The ionisation energy, band gap and electron affinity of films that contain sulfur

The following table gives calculated ionisation energy, band gap and electron affinity for 7 films that contain sulfur. The calculations used LDA as implemented in PySCF. All structures had been relaxed with PBEsol prior to the calculations reported here.

```json
[
  {"crystal": "Sn3Se2S(10-10)", "crystal structure": "P-3m1", "film": "10.8 Å", "ionisation energy (eV)": 4.809, "band gap (eV)": 0.23, "electron affinity (eV)": 4.58},
  {"crystal": "AgGaS2(110)", "crystal structure": "I-42d", "film": "6.0 Å", "ionisation energy (eV)": 6.127, "band gap (eV)": 1.76, "electron affinity (eV)": 4.37},
  {"crystal": "Ge2SeS(010)", "crystal structure": "Cm", "film": "9.6 Å", "ionisation energy (eV)": 5.074, "band gap (eV)": 0.57, "electron affinity (eV)": 4.50},
  {"crystal": "In2CS(11-20)", "crystal structure": "P3m1", "film": "3.8 Å", "ionisation energy (eV)": 5.504, "band gap (eV)": 1.04, "electron affinity (eV)": 4.46},
  {"crystal": "Cd2SnPb2S5(11-20)", "crystal structure": "R3m", "film": "8.0 Å", "ionisation energy (eV)": 5.030, "band gap (eV)": 1.26, "electron affinity (eV)": 3.77},
  {"crystal": "CdS(10-10)", "crystal structure": "NiAs type", "film": "9.9 Å", "ionisation energy (eV)": 5.878, "band gap (eV)": 0.60, "electron affinity (eV)": 5.27},
  {"crystal": "CdHgS2(100)", "crystal structure": "Pmn2_1", "film": "8.3 Å", "ionisation energy (eV)": 6.007, "band gap (eV)": 1.31, "electron affinity (eV)": 4.69}
]
```

In most pairs of crystals, the one whose ionisation energy is higher also has the larger band gap. CdS(10-10) has a higher ionisation energy than Cd2SnPb2S5(11-20) (5.878 eV against 5.030 eV), yet its band gap is smaller, at 0.60 eV against 1.26 eV. Ge2SeS(010) and Cd2SnPb2S5(11-20) have nearly the same ionisation energy (5.074 eV and 5.030 eV) but clearly different values of the band gap, at 0.57 eV and 1.26 eV. Among the crystals listed, AgGaS2(110) has the largest band gap, at 1.76 eV, and Sn3Se2S(10-10) the smallest band gap, at 0.23 eV.